Computed values of volume per atom, minimum direct gap and density for crystals of space group P-3m1

For 15 crystals of space group P-3m1, the table gives the volume per atom, minimum direct gap and density as calculated with PBE+D3(BJ) in the unnamed plane-wave code. The mean atomic mass is not a result of the calculations but follows directly from the formula.

| crystal | volume per atom (Å³) | mean atomic mass (u) | minimum direct gap (eV) | density (g/cm³) |
|---|---|---|---|---|
| W2SeS3 | 18.0 | 90.47 | 1.69 | 8.340 |
| WMoSe4 | 19.8 | 99.28 | 1.32 | 8.329 |
| WMoO4 | 11.5 | 57.30 | 1.23 | 8.285 |
| MoTeSe | 21.9 | 100.84 | 1.28 | 7.645 |
| ZrHf2Se6 | 24.3 | 102.45 | 1.01 | 7.000 |
| HfSnSe4 | 25.1 | 102.18 | 0.95 | 6.772 |
| WMoS4 | 17.4 | 68.01 | 1.53 | 6.500 |
| PtSnS4 | 20.1 | 73.67 | 1.30 | 6.079 |
| Lu2SeS2 | 30.2 | 98.61 | 1.88 | 5.428 |
| Zr3Se4S2 | 23.5 | 72.63 | 0.89 | 5.137 |
| NiO2 | 10.1 | 30.23 | 1.09 | 4.959 |
| CdH2O2 | 10.0 | 29.28 | 2.06 | 4.856 |
| Zr3HfS8 | 21.8 | 59.05 | 0.83 | 4.502 |
| Y2SeS2 | 32.1 | 64.18 | 1.91 | 3.321 |
| AlBN2 | 12.3 | 16.45 | 2.16 | 2.227 |

As a tendency, the volume per atom is larger in those crystals whose mean atomic mass is higher. WMoSe4 and Y2SeS2 go against this tendency: WMoSe4 has the higher mean atomic mass of the two (99.28 u against 64.18 u), yet its volume per atom, 19.8 Å³, is smaller than that of Y2SeS2, 32.1 Å³. The tendency also fails for W2SeS3 and Zr3HfS8. Of the two, W2SeS3 has the higher mean atomic mass, at 90.47 u against 59.05 u, while its volume per atom (18.0 Å³) is smaller than that of Zr3HfS8 (21.8 Å³). For WMoO4 11.5 Å³, WMoS4 17.4 Å³, WMoSe4 19.8 Å³, the volume per atom increases each time the changing element is replaced by the one below it in the group.